Each row gives one of 9 point defects in crystals that contain selenium, with the maximum gap near the Fermi level, maximum shift of a host atom and defect formation energy calculated with PBE+D3 in CP2K 2026.2.

```
crystal      crystal structure                                                                        defect  max. gap near the Fermi level (eV)  max. shift of a host atom (Å)  defect formation energy (eV)
Sn4SeS7                     Pm                                     S vacancy (site 4 of 7), cell of 23 atoms                                0.30                            0.7                           1.5
Al2SeS                   P-6m2                                             Se interstitial, cell of 33 atoms                                1.13                            0.9                          −0.1
Te2Se7                      P1                                    Se vacancy (site 5 of 7), cell of 35 atoms                                0.46                            0.2                           1.2
Cd3SeS2                   P3m1                                             Cd interstitial, cell of 37 atoms                                0.45                            0.2                           1.9
SiSnSe2S2                   Pm                           S vacancy (next to 1 Si and 2 Sn), cell of 23 atoms                                0.39                            0.7                           1.4
Sn4Se3S5                    Pm                             Se-on-Sn antisite (site 3 of 4), cell of 24 atoms                                0.68                            0.1                           1.6
InSb3Te3Se3                 P1                          Te vacancy (next to 2 In and 1 Sb), cell of 29 atoms                                0.20                            1.5                           1.0
SnSeS                   P6_3mc  S-on-Se antisite, +1.6% biaxial strain in the (0001) plane, cell of 24 atoms                                0.50                            0.0                          −0.2
Cd2TeSe                  P-4m2                                                  Se vacancy, cell of 31 atoms                                1.13                            0.8                           2.7
```

Sorting the table by maximum gap near the Fermi level leaves the defect formation energy without a clear pattern. The defect formation energy ranges from −0.2 eV for the S-on-Se antisite in SnSeS to 2.7 eV for the Se vacancy in Cd2TeSe. All defects are treated as neutral. Their energies refer to atoms exchanged with the pure elements.